## Crystals that contain hafnium: density and volume per atom

The table lists the density and volume per atom of 17 crystals that contain hafnium, calculated with PBEsol+U in Quantum ESPRESSO. The mean atomic mass follows directly from the formula and was not calculated. These calculations do not show whether all of these crystals can be made. Some of them exist only on paper.

| crystal | density (g/cm³) | mean atomic mass (u) | volume per atom (Å³) |
|---|---|---|---|
| HfTi2GeO8 (P3) | 2.664 | 39.6 | 24.7 |
| HfSiO4 (F-43m) | 3.281 | 45.1 | 22.8 |
| Ba2HfPbO6 (P4/mmm) | 8.391 | 75.6 | 15.0 |
| HfO2 (I4_1/amd) | 8.374 | 70.2 | 13.9 |
| SrHfO3 (cubic perovskite) | 7.536 | 62.8 | 13.8 |
| Ba2HfTiO6 (Fm-3m) | 7.351 | 59.7 | 13.5 |
| HfTiPb2O6 (P4mm) | 9.231 | 73.7 | 13.3 |
| BaSrHfTiO6 (F-43m) | 6.907 | 54.7 | 13.2 |
| BaMgHfTiO6 (F-43m) | 6.253 | 48.4 | 12.9 |
| Sr2HfTiO6 (Fm-3m) | 6.450 | 49.8 | 12.8 |
| HfTiO4 (I-4m2) | 6.331 | 48.4 | 12.7 |
| MgHfTiPbO6 (F-43m) | 7.308 | 55.4 | 12.6 |
| SrMgHfTiO6 (F-43m) | 5.777 | 43.4 | 12.5 |
| Zr3HfO8 (P-43m) | 7.355 | 48.3 | 10.9 |
| HfO2 (P4_2/nmc) | 10.693 | 70.2 | 10.9 |
| HfTiO4 (I4_1/a) | 7.643 | 48.4 | 10.5 |
| HfSiO4 (Cmmm) | 7.379 | 45.1 | 10.1 |

Range of the density: from 2.664 g/cm³ for HfTi2GeO8 to 10.693 g/cm³ for HfO2 (P4_2/nmc). The mean atomic mass tends to be higher where the density is higher. HfSiO4 (Cmmm) and Sr2HfTiO6 go against this. HfSiO4 (Cmmm) has the higher density (7.379 g/cm³ against 6.450 g/cm³), yet its mean atomic mass is lower: 45.1 u against 49.8 u. Although the atoms of Sr2HfTiO6 are heavier than those of HfSiO4 (Cmmm), Sr2HfTiO6 is less dense. Its volume per atom is 12.8 Å³, compared with 10.1 Å³ for HfSiO4 (Cmmm), and this difference more than compensates for the greater mass. Similar density, different mean atomic mass: Ba2HfTiO6 has 7.351 g/cm³ and 59.7 u, HfSiO4 (Cmmm) has 7.379 g/cm³ and 45.1 u.